Calculated bulk modulus, Young's modulus, minimum optical phonon frequency and maximum zone-centre phonon frequency without LO shift for crystals of space group Imm2

MACE-MPA-0 calculations in MACE gave the bulk modulus, Young's modulus, minimum optical phonon frequency and maximum zone-centre phonon frequency without LO shift listed here for 11 crystals of space group Imm2.

| crystal | bulk modulus (GPa) | Young's modulus (GPa) | min. optical phonon at Γ (cm⁻¹) | max. phonon at Γ, no LO shift (cm⁻¹) |
|---|---|---|---|---|
| PdPtW | 296.27 | 344 | 105 | 185.8 |
| YHfFe2Co2 | 125.09 | 116 | 103 | 261.8 |
| Hf3Ti2Nb2C7 | 273.33 | 465 | 100 | 664.6 |
| Zr3MoN2 | 172.26 | 189 | 97 | 470.6 |
| Zn3SeO2 | 94.13 | 84 | 83 | 425.0 |
| Zn4CuO5 | 122.74 | 86 | 64 | 484.2 |
| HfTa2NbO8 | 235.14 | 201 | 61 | 670.9 |
| Si2Ge2PbC | 41.79 | 44 | 50 | 675.3 |
| Zn6CdO7 | 120.18 | 100 | 47 | 513.8 |
| Zn2CdTe3 | 41.66 | 45 | 42 | 164.1 |
| La2Tl2Sb2O | 40.67 | 24 | 19 | 369.9 |

Where the bulk modulus is higher, the Young's modulus is usually higher too. PdPtW goes against this: its bulk modulus is higher than that of Hf3Ti2Nb2C7 (296.27 GPa against 273.33 GPa), yet its Young's modulus is lower (344 GPa against 465 GPa). Mean Young's modulus: 261 GPa for the 3 crystals that contain hafnium, 114 GPa for the others. The Young's modulus ranges from 24 GPa for La2Tl2Sb2O to 465 GPa for Hf3Ti2Nb2C7.